Point defects in crystals that contain silicon compared by maximum gap near the Fermi level, distance to the site's neighbours, change in volume per atom and substitution energy

This table holds maximum gap near the Fermi level, distance to the site's neighbours, change in volume per atom and substitution energy for 9 point defects in crystals that contain silicon. The values come from PBEsol calculations run in the unnamed plane-wave code.

<table>
<tr><th>crystal</th><th>crystal structure</th><th>defect</th><th>max. gap near the Fermi level (eV)</th><th>mean distance to neighbours (Å)</th><th>change in volume (%)</th><th>substitution energy (eV)</th></tr>
<tr><td>InCuSiSe4</td><td>I-4</td><td>B-doped, cell of 35 atoms</td><td>1.1</td><td>2.069</td><td>-1.50</td><td>1.54</td></tr>
<tr><td>BaSi2</td><td>Pnma</td><td>Pd-doped, cell of 24 atoms</td><td>0.3</td><td>2.528</td><td>-2.33</td><td>0.56</td></tr>
<tr><td>CdAg2SiS4</td><td>Pmn2_1</td><td>Zn-doped, cell of 32 atoms</td><td>1.1</td><td>2.354</td><td>-1.70</td><td>-0.20</td></tr>
<tr><td>In2Si2O7</td><td>C2/m</td><td>Ag-doped, cell of 33 atoms</td><td>1.9</td><td>2.190</td><td>-0.02</td><td>5.46</td></tr>
<tr><td>SiC</td><td>P6_3mc</td><td>B-doped, cell of 32 atoms</td><td>1.4</td><td>1.945</td><td>1.36</td><td>2.07</td></tr>
<tr><td>SiGe3O8</td><td>C2</td><td>In-doped, cell of 48 atoms</td><td>3.4</td><td>2.021</td><td>1.84</td><td>7.31</td></tr>
<tr><td>TiSiO4</td><td>C2</td><td>Nb-doped, cell of 36 atoms</td><td>3.7</td><td>1.878</td><td>0.49</td><td>2.73</td></tr>
<tr><td>HfSiO4</td><td>I4_1/amd</td><td>Au-doped, cell of 48 atoms</td><td>3.7</td><td>2.275</td><td>-0.02</td><td>14.16</td></tr>
<tr><td>Sr3Si2Sb4</td><td>C2/c</td><td>Se-doped, cell of 36 atoms</td><td>0.4</td><td>2.409</td><td>-1.44</td><td>-1.19</td></tr>
</table>

In most pairs, the crystal with the larger change in volume per atom has the smaller distance to the site's neighbours. The tendency does not hold for In-doped SiGe3O8 and Nb-doped TiSiO4. The change in volume per atom of In-doped SiGe3O8 is larger, at 1.84 % against 0.49 %, but its distance to the site's neighbours is larger: 2.021 Å against 1.878 Å. The largest change in volume per atom in the table belongs to In-doped SiGe3O8, at 1.84 %. At the other end is Pd-doped BaSi2, with -2.33 %. The defects are neutral, and their energies refer to atoms exchanged with the pure elements.